**Calculated band gap, surface energy and mean nearest-neighbour distance of films that contain hafnium**

Using PBE as implemented in SIESTA, the band gap, surface energy and mean nearest-neighbour distance were calculated for 7 films that contain hafnium. The results are shown below.

```
crystal         crystal structure    film  band gap (eV)  surface energy (J/m²)  mean nearest-neighbour distance (Å)
HfTiO4(100)                Pmn2_1   5.8 Å           4.03                    0.3                                 1.85
Sr2ZrHfO6(001)             P2_1/c  11.7 Å           3.63                    1.3                                 2.12
HfTiN(100)                   Cmmm  13.9 Å           0.00                    2.2                                 2.13
Sr2HfO4(010)                 Pbam  10.3 Å           3.17                    1.2                                 2.19
HfCoNiSi2(100)              I-4m2   5.5 Å           0.00                    2.5                                 2.34
HfNi2Si2(100)              I4/mmm   7.4 Å           0.00                    2.4                                 2.37
ZrHf(10-10)                  R-3m   6.3 Å           0.00                    1.8                                 3.01
```

The largest mean nearest-neighbour distance in the table is that of ZrHf(10-10), at 3.01 Å. At the other end stands HfTiO4(100), with 1.85 Å. If we order the crystals by band gap, the mean nearest-neighbour distance mostly falls along the list. Not every pair follows this. Although Sr2HfO4(010) has a larger band gap than HfTiN(100) (3.17 eV against 0.00 eV), its mean nearest-neighbour distance is larger (2.19 Å against 2.13 Å).